## Crystals that contain yttrium compared by band gap and formation energy

Here we collect calculated values of the band gap and formation energy for 13 crystals that contain yttrium. Every value comes from PBEsol calculations run in CP2K. A word of caution: calculations like these cannot establish that every crystal listed can be made, and some exist only on paper.

```
crystal,structure,band gap (eV),formation energy (eV/atom)
YScAl2O6,R3,4.8,-3.3331
YAlO3,Imma,4.4,-3.4237
LaY3O6,R32,4.2,-3.5365
YScN2,R3m,2.1,-1.6275
YIn2BiO6,P-3m1,1.2,-1.9283
YScAl2N4,Fmmm,0.6,-1.5144
YSn2,Cmce,0.0,-0.5032
Y4P3S,Pm-3m,0.0,-1.8916
YIr,CsCl type,0.0,-0.7180
YB2C2,P4/mbm,0.0,-0.4854
YSc4N5,R-3m,0.0,-2.0836
YSc2,R-3m,0.0,0.0398
YBi2,Cmce,0.0,-0.5805
```

There is a tendency, rather than a strict rule, for a larger band gap to accompany a lower formation energy. One case running against this is YScAl2N4, whose band gap (0.6 eV) exceeds that of YSc4N5 (0.0 eV) while its formation energy (−1.5144 eV/atom) is higher than that of YSc4N5 (−2.0836 eV/atom). Of the crystals listed, YSc2 has the highest formation energy (0.0398 eV/atom) and LaY3O6 the lowest (−3.5365 eV/atom).